Computed gap between filled and empty levels and outward shift of the neighbours for point defects in crystals that contain selenium

These are calculated values, not measured ones: gap between filled and empty levels and outward shift of the neighbours for 15 point defects in crystals that contain selenium, computed with GFN1-xTB using tblite.

```json
[
  {"crystal": "ZrSeS", "crystal structure": "–", "defect": "Zr vacancy (next to 2 S and 4 Se), sheet, cell of 35 atoms", "gap between filled and empty levels (eV)": 0.84, "mean outward shift of neighbours (Å)": -0.23},
  {"crystal": "WMoSe4", "crystal structure": "P-6m2", "defect": "Mo vacancy, cell of 23 atoms", "gap between filled and empty levels (eV)": 0.00, "mean outward shift of neighbours (Å)": -0.23},
  {"crystal": "WMo3Se5S3", "crystal structure": "P3m1", "defect": "S vacancy (site 3 of 3), cell of 35 atoms", "gap between filled and empty levels (eV)": 0.52, "mean outward shift of neighbours (Å)": -0.15},
  {"crystal": "WSe2", "crystal structure": "P6_3/mmc", "defect": "Se vacancy, cell of 23 atoms", "gap between filled and empty levels (eV)": 0.20, "mean outward shift of neighbours (Å)": -0.08},
  {"crystal": "W2Mo2SeS7", "crystal structure": "Cm", "defect": "S vacancy (site 4 of 7), cell of 23 atoms", "gap between filled and empty levels (eV)": 0.09, "mean outward shift of neighbours (Å)": -0.06},
  {"crystal": "W4Se5S3", "crystal structure": "Cm", "defect": "S vacancy (site 1 of 3), cell of 23 atoms", "gap between filled and empty levels (eV)": 0.34, "mean outward shift of neighbours (Å)": -0.06},
  {"crystal": "WSeS", "crystal structure": "P-6m2", "defect": "S vacancy, cell of 23 atoms", "gap between filled and empty levels (eV)": 0.10, "mean outward shift of neighbours (Å)": -0.05},
  {"crystal": "WMoSe3S", "crystal structure": "P3m1", "defect": "W-on-Mo antisite, cell of 24 atoms", "gap between filled and empty levels (eV)": 0.95, "mean outward shift of neighbours (Å)": -0.04},
  {"crystal": "W4Se7S", "crystal structure": "P3m1", "defect": "S-on-Se antisite (site 6 of 7), cell of 36 atoms", "gap between filled and empty levels (eV)": 1.11, "mean outward shift of neighbours (Å)": -0.03},
  {"crystal": "WMoSeS3", "crystal structure": "P3m1", "defect": "W-on-Mo antisite, cell of 24 atoms", "gap between filled and empty levels (eV)": 1.42, "mean outward shift of neighbours (Å)": -0.03},
  {"crystal": "TiSeS", "crystal structure": "–", "defect": "S-on-Se antisite, sheet, cell of 36 atoms", "gap between filled and empty levels (eV)": 0.10, "mean outward shift of neighbours (Å)": -0.03},
  {"crystal": "W2Se3S", "crystal structure": "P3m1", "defect": "S-on-Se antisite (site 3 of 3), cell of 24 atoms", "gap between filled and empty levels (eV)": 1.45, "mean outward shift of neighbours (Å)": -0.02},
  {"crystal": "W2SeS3", "crystal structure": "Pmn2_1", "defect": "W vacancy (next to 3 S and 3 Se), cell of 23 atoms", "gap between filled and empty levels (eV)": 0.00, "mean outward shift of neighbours (Å)": 0.01},
  {"crystal": "WMoSe2S2", "crystal structure": "P-6m2", "defect": "Se-on-S antisite, cell of 24 atoms", "gap between filled and empty levels (eV)": 1.36, "mean outward shift of neighbours (Å)": 0.02},
  {"crystal": "W2Mo2Se7S", "crystal structure": "P3m1", "defect": "S-on-W antisite (site 2 of 2), cell of 36 atoms", "gap between filled and empty levels (eV)": 0.00, "mean outward shift of neighbours (Å)": 0.05}
]
```

There is no clear trend between the outward shift of the neighbours and the gap between filled and empty levels here.